**Surface energy and mean nearest-neighbour distance across films with (110) faces**

For 9 films with (110) faces we have calculated the surface energy and mean nearest-neighbour distance with PBEsol, and the runs were done in Quantum ESPRESSO. The results are tabulated below.

| crystal | crystal structure | film | surface energy (J/m²) | mean nearest-neighbour distance (Å) |
|---|---|---|---|---|
| CsK3(110) | P4/mmm | 11.3 Å | 0.098 | 4.527 |
| Cs2WCl6(110) | Fm-3m | 14.3 Å | 0.111 | 2.619 |
| HgTe(110) | zinc blende | 9.2 Å | 0.172 | 2.761 |
| GaAgTe2(110) | I-42d | 11.1 Å | 0.307 | 2.628 |
| ZrTiN2(110) | P4/mmm | 8.8 Å | 1.489 | 2.104 |
| MnPd(110) | CsCl type | 17.4 Å | 1.556 | 2.634 |
| GaN(110) | zinc blende | 7.9 Å | 1.957 | 1.902 |
| MnNi(110) | CsCl type | 10.1 Å | 2.036 | 2.440 |
| TiC(110) | zinc blende | 8.3 Å | 2.071 | 1.980 |

On the whole, crystals with a larger mean nearest-neighbour distance have a lower surface energy. The tendency is not without exceptions. MnPd(110) goes against this: its mean nearest-neighbour distance is larger than that of Cs2WCl6(110) (2.634 Å against 2.619 Å), yet its surface energy is higher (1.556 J/m² against 0.111 J/m²). The highest surface energy in the table belongs to TiC(110) (2.071 J/m²), and the lowest to CsK3(110) (0.098 J/m²). With a mean nearest-neighbour distance of 2.619 Å, Cs2WCl6(110) is very near MnPd(110) at 2.634 Å. The surface energy is another matter: 0.111 J/m² against 1.556 J/m².